# Computed Debye temperature and density for crystals that contain antimony

The following table presents calculated values of the Debye temperature and density for 16 crystals that contain antimony. The calculations were performed in UPET with PET-OMAD-S.

\begin{tabular}{lrr}
\hline
crystal & elastic Debye temperature (K) & density (g/cm³) \\
\hline
Al4SbAs2P (Pm) & 352.1 & 3.6 \\
Al2In2SbP3 (Cmm2) & 307.3 & 4.2 \\
BSi2Sb (I-42d) & 458.5 & 4.3 \\
Al4GaSb4As (Cm) & 283.1 & 4.4 \\
AlGaSbAs (I2\_12\_12\_1) & 295.7 & 4.7 \\
AlIn3Sb2P2 (Amm2) & 240.0 & 5.0 \\
Ga3SbPN (P3m1) & 269.2 & 5.4 \\
In4Sb3P (Cm) & 196.3 & 5.5 \\
Ga2BSbAs2 (P3m1) & 335.9 & 5.6 \\
Ga2In4Sb3As3 (Cm) & 219.8 & 5.6 \\
InSb (zinc blende) & 207.1 & 5.7 \\
YScSb2 (P4/mmm) & 270.6 & 5.9 \\
Zn2SnPbSb2As2 (P1) & 192.0 & 6.2 \\
RuSb4 (P-1) & 269.3 & 7.8 \\
Ag2Sb (R-3m) & 187.3 & 9.3 \\
In7Au4Sb (P-43m) & 133.9 & 10.1 \\
\hline
\end{tabular}

The density and the Debye temperature tend to move in opposite directions: crystals with a higher density mostly show a lower Debye temperature. RuSb4 departs from this tendency: its density is higher than that of In4Sb3P (7.8 g/cm³ against 5.5 g/cm³), yet its Debye temperature is higher (269.3 K against 196.3 K). The 6 crystals that contain indium have a mean Debye temperature of 217.4 K, against 291.4 K for the remaining crystals.